The table below lists the densities of states near the Fermi level of 10 crystals of two elements, calculated with PBE in PySCF. The atomic positions and cell shapes had already been relaxed with r2SCAN, not with the method used for these calculations. Unlike the other columns, the mean atomic mass comes from the formula alone, not from the calculations.

\begin{tabular}{lrrr}
\hline
crystal & structure & DOS within 0.2 eV of the Fermi level (states/eV per atom) & mean atomic mass (u) \\
\hline
HfW & CsCl type & 1.557 & 181.17 \\
La2In & P6\_3/mmc & 1.605 & 130.88 \\
PdSb & zinc blende & 0.737 & 114.09 \\
Ta3Ge5 & P4/mmm & 0.779 & 113.25 \\
PtRu9 & P-6m2 & 0.874 & 110.47 \\
Ta3Si5 & P4/mmm & 0.775 & 85.41 \\
LaP & rock salt & 0.103 & 84.94 \\
HfAl3 & Cu3Au type & 0.440 & 64.86 \\
Ag2O3 & Pn-3m & 0.766 & 52.75 \\
Si3C & P3m1 & 0.146 & 24.07 \\
\hline
\end{tabular}

Where the density of states near the Fermi level is higher, the mean atomic mass is usually higher too. Compare PtRu9 and PdSb. The density of states near the Fermi level of PtRu9 (0.874 states/eV per atom) is higher than that of PdSb (0.737 states/eV per atom), but the mean atomic mass of PtRu9 (110.47 u) is lower than that of PdSb (114.09 u). La2In has the highest density of states near the Fermi level in the set, at 1.605 states/eV per atom, while the lowest density of states near the Fermi level belongs to LaP, at 0.103 states/eV per atom.